Crystals with the rock-salt structure: calculated densities

Calculations with LDA+SOC in VASP give the densities listed below for 7 crystals with the rock-salt structure. The mean atomic mass is given by the formula of each crystal and does not come from the calculations.

| crystal | mean atomic mass (u) | density (g/cm³) |
|---|---|---|
| PtRh | 149.00 | 15.22 |
| TlS | 118.22 | 8.64 |
| BaPb | 172.26 | 6.69 |
| AgCl | 71.66 | 6.20 |
| NaI | 74.95 | 4.05 |
| KI | 83.00 | 3.46 |
| KBr | 59.50 | 3.04 |

On the whole, a higher density goes together with a higher mean atomic mass in this table. One exception concerns AgCl and KI. The density is higher for AgCl (6.20 g/cm³) than for KI (3.46 g/cm³), while the mean atomic mass of AgCl, at 71.66 u, is lower than that of KI, at 83.00 u. The lower density of KI compared with AgCl arises because its atoms occupy more room (39.8 Å³ against 19.2 Å³ per atom). This outweighs their greater mass. Among these crystals, the density of PtRh is the highest, at 15.22 g/cm³. That of KBr is the lowest, at 3.04 g/cm³.